For 7 crystals of space group P-31m that contain tellurium we compute the lattice parameter a and formation energy with r2SCAN, using VASP, and collect the results in the table below.

| crystal | a (Å) | formation energy (eV/atom) |
|---|---|---|
| LaCrTeO6 | 5.28 | −2.1218 |
| SrGeTeS6 | 6.29 | −0.3813 |
| MgZn5Te6 | 7.10 | −0.3281 |
| CaZn5Te6 | 7.15 | −0.4451 |
| MgZnTe2 | 7.21 | −0.5827 |
| Mg5ZnTe6 | 7.26 | −0.8547 |
| CaZnTe2 | 7.47 | −0.9571 |

The lattice parameter a spans a range from 5.28 Å for LaCrTeO6 to 7.47 Å for CaZnTe2. In this table the formation energy and the lattice parameter a show no clear relation.